**Computed bulk modulus, shear modulus and volume per atom across crystals that contain antimony**

This table covers 8 crystals that contain antimony. It shows bulk modulus, shear modulus and volume per atom. Each value is a PET-OMAD-S result from UPET.

| crystal | bulk modulus (GPa) | shear modulus (GPa) | volume per atom (Å³) |
|---|---|---|---|
| GaSb (NiAs type) | 62.8 | 8 | 23.48 |
| SrAg4SbAs (R3m) | 61.9 | 13 | 21.24 |
| GaCdSbSe (R3m) | 48.4 | 21 | 28.32 |
| In4Sb2AsP (R3m) | 47.6 | 21 | 30.56 |
| In4SbAsP2 (Cm) | 54.4 | 25 | 28.17 |
| Ga3InB2Sb6 (P3m1) | 56.7 | 28 | 25.52 |
| Al2GaSb2As (I-4m2) | 54.3 | 30 | 26.74 |
| Cu3Ag3SnSb (Pmm2) | 99.2 | 30 | 16.38 |

Bulk modulus and volume per atom tend to move in opposite directions. Where the bulk modulus is higher, the volume per atom is mostly smaller. Not every crystal fits. GaSb has a higher bulk modulus than SrAg4SbAs (62.8 GPa against 61.9 GPa), but a larger volume per atom (23.48 Å³ against 21.24 Å³). Of the crystals listed, 3 contain indium. On average their volume per atom is 28.08 Å³, against 23.23 Å³ for the rest.